The band gaps of crystals that contain tellurium

Using PW91 in FLEUR MaX-R8.1, we obtain the band gaps of 9 crystals that contain tellurium. The table below lists the results. We use crystal structures that were relaxed beforehand with PBE. Unlike the other values, the mean atomic mass follows from the formula and requires no calculation. Some of these crystals exist only on paper, and calculations of this kind do not show which of them can be made.

```
crystal,band gap (eV),mean atomic mass (u)
Ba2CaTeO6 (I4/m),3.10,53.8
MgCdTe2 (R3m),1.22,98.0
Mg3Cd5Te8 (Amm2),1.12,103.5
Pb2TeS (Pm),0.54,143.5
GeTe (rock salt),0.39,100.1
Mg2Hg2TeSe3 (Cm),0.28,101.8
SrLi4TeC (R3m),0.00,36.4
Cd2TeSe (R-3m),0.00,107.8
FeTe (NiAs type),0.00,91.7
```

Across the table, the band gap gives no clear indication of the mean atomic mass.